## Computed outward shift of the neighbours, maximum shift of a host atom, defect formation energy and density of states near the Fermi level for point defects in crystals that contain ruthenium

For 12 point defects in crystals that contain ruthenium, the outward shift of the neighbours, maximum shift of a host atom, defect formation energy and density of states near the Fermi level come from calculations with PBEsol in VASP 6.6.1. The table collects them.

| crystal | crystal structure | defect | mean outward shift of neighbours (Å) | max. shift of a host atom (Å) | defect formation energy (eV) | DOS within 0.4 eV of the Fermi level (states/eV per atom) |
|---|---|---|---|---|---|---|
| RuB2 | Pmmn | Ru vacancy, cell of 23 atoms | −0.08 | 0.13 | 3.363 | 0.26 |
| Al4CuRu | I422 | Ru vacancy, cell of 23 atoms | −0.05 | 0.08 | 2.169 | 0.44 |
| Al4CoRu | R-3m | Co-on-Al antisite (10-fold site), cell of 24 atoms | −0.04 | 0.19 | 1.364 | 0.58 |
| Pt5Ru3 | C2/m | Ru vacancy (next to 4 Pt and 8 Ru), cell of 23 atoms | −0.02 | 0.10 | 2.159 | 1.15 |
| TiNbAl2Ru4 | P4/mmm | Ti-on-Al antisite (site 2 of 2), cell of 32 atoms | −0.02 | 0.04 | −0.107 | 0.52 |
| AlCoNiRu | F-43m | Ni-on-Co antisite, cell of 32 atoms | 0.00 | 0.00 | −0.330 | 1.17 |
| NbAl2Ru3 | Cmmm | Ru-on-Nb antisite, cell of 24 atoms | 0.00 | 0.07 | 2.276 | 0.58 |
| RuRe | R-3m | Re-on-Ru antisite, cell of 32 atoms | 0.01 | 0.01 | 0.054 | 0.93 |
| Al4Co2PtRu | Cmmm | Al-on-Pt antisite, −1.5% biaxial strain in the (001) plane, cell of 32 atoms | 0.01 | 0.13 | 2.026 | 0.40 |
| GaRu | P4/mmm | Ru-on-Ga antisite, −1.5% biaxial strain in the (001) plane, cell of 32 atoms | 0.01 | 0.03 | 2.358 | 0.89 |
| MnRu3 | P6_3/mmc | Ru-on-Mn antisite, cell of 24 atoms | 0.02 | 0.03 | 0.186 | 0.89 |
| Al2CuRu | Cmmm | Al-on-Ru antisite (next to 8 Al, 3 Cu and 3 Ru), cell of 32 atoms | 0.06 | 0.20 | 1.810 | 0.30 |

The density of states near the Fermi level is highest for the Ni-on-Co antisite in AlCoNiRu (1.17 states/eV per atom) and lowest for the Ru vacancy in RuB2 (0.26 states/eV per atom). In general, a higher density of states near the Fermi level goes with a smaller maximum shift of a host atom. An exception to the trend: the Ru vacancy in Pt5Ru3 has a higher density of states near the Fermi level than the Ti-on-Al antisite in TiNbAl2Ru4 (1.15 states/eV per atom against 0.52 states/eV per atom), but a larger maximum shift of a host atom (0.10 Å against 0.04 Å). The Ru vacancy in Pt5Ru3 and the Ni-on-Co antisite in AlCoNiRu have nearly the same density of states near the Fermi level, 1.15 states/eV per atom and 1.17 states/eV per atom. Their maximum shifts of a host atom differ clearly, with 0.10 Å against 0.00 Å.

Each defect is neutral. Its energy is given for atoms exchanged with the pure elements.